This entry collects effective hole mass, minimum direct gap and effective electron mass of 14 crystals that contain magnesium. We calculated everything with r2SCAN, using VASP.

```
crystal      structure  hole mass (mₑ)  minimum direct gap (eV)  electron mass (mₑ)
Mg3Zn3In4N8         C2            0.19                    0.307                0.06
MgPbP2           I-42d            0.21                    0.751                0.10
MgIn4HgS8        F-43m            1.20                    1.534                0.12
MgCd2HgS4         P3m1            0.37                    1.175                0.15
MgZn2BeTe4        P3m1            0.36                    2.222                0.17
Mg5Hg2Te6Se       Imm2            0.49                    1.645                0.17
MgZn5Se3S3        P3m1            0.39                    2.180                0.18
MgSe            P6_3mc            0.63                    3.345                0.22
MgSnPbSe3         P3m1            0.18                    0.572                0.26
MgSe         rock salt            0.40                    3.445                0.30
MgSnPbS3          P3m1            0.24                    0.813                0.31
MgPbSeS           P3m1            0.61                    1.980                0.45
Mg6CdO7         I4/mmm            0.63                    3.722                0.46
MgZrAl2O6          R32            0.89                    4.372                0.75
```

In most cases the crystal with the larger minimum direct gap also has the larger effective hole mass. MgSe (rock salt) and MgIn4HgS8 don't fit this. The minimum direct gap of MgSe (rock salt) is larger (3.445 eV vs. 1.534 eV), but its effective hole mass of 0.40 mₑ is smaller than the 1.20 mₑ of MgIn4HgS8. The minimum direct gap runs from 0.307 eV for Mg3Zn3In4N8 up to 4.372 eV for MgZrAl2O6.